### Values of outward shift of the neighbours and defect formation energy for point defects in crystals that contain germanium

The table below holds the outward shift of the neighbours and defect formation energy of 11 point defects in crystals that contain germanium. All values were calculated with SevenNet-0 in SevenNet.

| crystal | crystal structure | defect | mean outward shift of neighbours (Å) | defect formation energy (eV) |
|---|---|---|---|---|
| Si5GeN8 | Pm | N vacancy (site 7 of 8), cell of 41 atoms | −0.10 | 5.61 |
| Ge7Sn | Amm2 | Ge vacancy (site 5 of 5), cell of 31 atoms | −0.28 | 1.22 |
| Ti2GeC | P6_3/mmc | Ti vacancy, cell of 31 atoms | 0.09 | 3.99 |
| Nb3Ge | Pm-3n | Nb-on-Ge antisite, cell of 32 atoms | 0.04 | 2.30 |
| Si5Ge7 | C2 | Ge vacancy (next to 2 Ge and 2 Si), cell of 35 atoms | −0.30 | 1.81 |
| Si3Ge2SnN8 | Pm | Si vacancy (site 1 of 3), cell of 27 atoms | 0.43 | 9.17 |
| GeSnO4 | P2/c | Sn vacancy, cell of 23 atoms | 0.09 | 10.59 |
| Si2Ge | Imm2 | Si-on-Ge antisite, cell of 30 atoms | −0.05 | 0.04 |
| GeSn5N8 | F-43m | Ge-on-Sn antisite (4-fold site), cell of 28 atoms | −0.13 | 0.00 |
| MnGeP2Se6 | – | Se vacancy, sheet, cell of 29 atoms | −0.29 | 0.35 |
| Sc6ZnGeN8 | P-42m | Zn-on-Sc antisite (site 3 of 3), cell of 32 atoms | 0.00 | 4.27 |

A higher defect formation energy mostly goes with a larger outward shift of the neighbours. The tendency does not hold for the N vacancy in Si5GeN8 and the Nb-on-Ge antisite in Nb3Ge: the defect formation energy of the N vacancy in Si5GeN8 is higher (5.61 eV against 2.30 eV), but its outward shift of the neighbours, −0.10 Å, is smaller than that of the Nb-on-Ge antisite in Nb3Ge, 0.04 Å. Also contrary to the tendency, the Ge vacancy in Si5Ge7 has a higher defect formation energy than the Si-on-Ge antisite in Si2Ge, 1.81 eV compared with 0.04 eV, while its outward shift of the neighbours, at −0.30 Å, is smaller than the −0.05 Å found for the Si-on-Ge antisite in Si2Ge. The outward shift of the neighbours ranges from −0.30 Å for the Ge vacancy in Si5Ge7 to 0.43 Å for the Si vacancy in Si3Ge2SnN8. The defects carry no charge, and their energies assume exchange of atoms with the pure elements.